Films with (110) faces: work function and density of states near the Fermi level

For 8 films with (110) faces, the work function and density of states near the Fermi level given here were computed at the optB88-vdW level using CP2K 2026.2. The geometries were taken from an earlier relaxation performed with PBEsol.

```
crystal       crystal structure                   film  work function (eV)  DOS within 0.2 eV of the Fermi level (states/eV per atom)
Ti4CuAg(110)             P4/mmm                  8.2 Å               4.079                                                       1.44
Ta(110)                     bcc                 18.5 Å               5.101                                                       1.28
W3Mo4(110)                 C2/m                  4.3 Å               4.605                                                       1.10
LaYSe2(110)                   –  8 Å, Y at the surface               3.288                                                       0.61
PdSe2(110)                 Pa-3                  9.0 Å               5.083                                                       0.56
NaAuPb(110)                Fmmm                  4.9 Å               3.642                                                       0.55
MoSiGe(110)                I4mm                 11.5 Å               4.474                                                       0.52
WMoSi4(110)              P4/mmm                  9.0 Å               4.453                                                       0.45
```

The work function is largest for Ta(110) and smallest for LaYSe2(110), with values of 5.101 eV and 3.288 eV respectively. Comparing the density of states near the Fermi level with the work function across the table reveals no consistent pattern.